Films that contain nickel, calculated density of states near the Fermi level and net spin moment per atom

The table below lists the density of states near the Fermi level and net spin moment per atom of 9 films that contain nickel, as calculated with vdW-DF-cx in SIESTA. All calculations were performed on structures previously relaxed with PBE.

```
crystal       crystal structure    film  DOS within 0.2 eV of the Fermi level (states/eV per atom)  net moment per atom (μB)
Fe3Ni2(001)                Immm  13.3 Å                                                       0.94                      1.85
FeNi(11-20)             WC type   8.8 Å                                                       1.03                      1.73
FeNi3(111)           Cu3Au type   6.1 Å                                                       0.96                      1.26
CoNiPt(001)                P2/m   6.4 Å                                                       1.34                      1.03
Ni3Pt2(001)                C2/m   8.4 Å                                                       1.71                      0.60
Ni2Pd(11-20)              P-3m1   6.6 Å                                                       1.88                      0.58
NiO(001)              rock salt   6.3 Å                                                       0.96                      0.57
NiPd(100)                  Pmmn   5.4 Å                                                       1.97                      0.56
NiPt(11-20)             WC type   8.2 Å                                                       1.70                      0.56
```

For the 3 crystals that contain iron, the mean net spin moment per atom is 1.61 μB. For the remaining crystals it is 0.65 μB. As a rule, the crystals with the higher density of states near the Fermi level are those with the smaller net spin moment per atom. CoNiPt(001) and NiO(001) run against this tendency. Although CoNiPt(001) has the higher density of states near the Fermi level (1.34 states/eV per atom, compared with 0.96 states/eV per atom for NiO(001)), its net spin moment per atom of 1.03 μB is larger than the 0.57 μB of NiO(001).